The table below lists the minimum direct gap, formation energy and volume per atom of 16 crystals of space group Pm, calculated with PBE+D3(BJ) in VASP. The mean atomic mass is listed for reference and follows from the formula, not from any calculation.

| crystal | minimum direct gap (eV) | mean atomic mass (u) | formation energy (eV/atom) | volume per atom (Å³) |
|---|---|---|---|---|
| TaReS4 | 1.4 | 82.57 | -1.009 | 17.608 |
| Mo4TeSeS6 | 1.1 | 65.23 | -0.850 | 18.353 |
| W2Mo2Se3S5 | 1.3 | 79.73 | -0.840 | 18.349 |
| Sc2Sb2Te3Se3 | 0.5 | 95.31 | -0.732 | 25.355 |
| W2Mo2Se7S | 1.1 | 95.37 | -0.663 | 19.508 |
| GaIn3S4 | 0.8 | 67.80 | -0.605 | 24.887 |
| GaInSeS | 0.7 | 73.89 | -0.565 | 25.315 |
| Ga3In5Se5S3 | 0.6 | 79.64 | -0.527 | 26.403 |
| Sb4TeSeS2I4 | 1.1 | 105.44 | -0.472 | 30.765 |
| NbAlAs2Br2 | 0.6 | 71.59 | -0.436 | 23.660 |
| Bi2Sb2TeSe3S2 | 0.2 | 109.01 | -0.318 | 27.271 |
| GeSnSe2S2 | 0.4 | 68.90 | -0.312 | 22.398 |
| VInP2Br2 | 0.4 | 64.59 | -0.300 | 21.079 |
| Cd3HgTe4 | 0.3 | 131.03 | -0.273 | 34.789 |
| Bi2Sb2Te2SeS3 | 0.8 | 109.18 | -0.267 | 27.660 |
| Sb8Te3Se9 | 0.6 | 103.38 | -0.214 | 27.652 |

At the top of the range in volume per atom sits Cd3HgTe4 with 34.789 Å³, and at the bottom TaReS4 with 17.608 Å³. In most cases, the crystal with the larger volume per atom also has the higher formation energy. Against the tendency, the formation energy of Sc2Sb2Te3Se3 is lower than that of VInP2Br2 (-0.732 eV/atom against -0.300 eV/atom), even though Sc2Sb2Te3Se3 has the larger volume per atom (25.355 Å³ against 21.079 Å³). Averaged over the 3 crystals that contain molybdenum, the volume per atom is 18.737 Å³. For the rest it is 25.757 Å³.

These results say nothing about whether every crystal listed can actually be made. Some of them exist only on paper.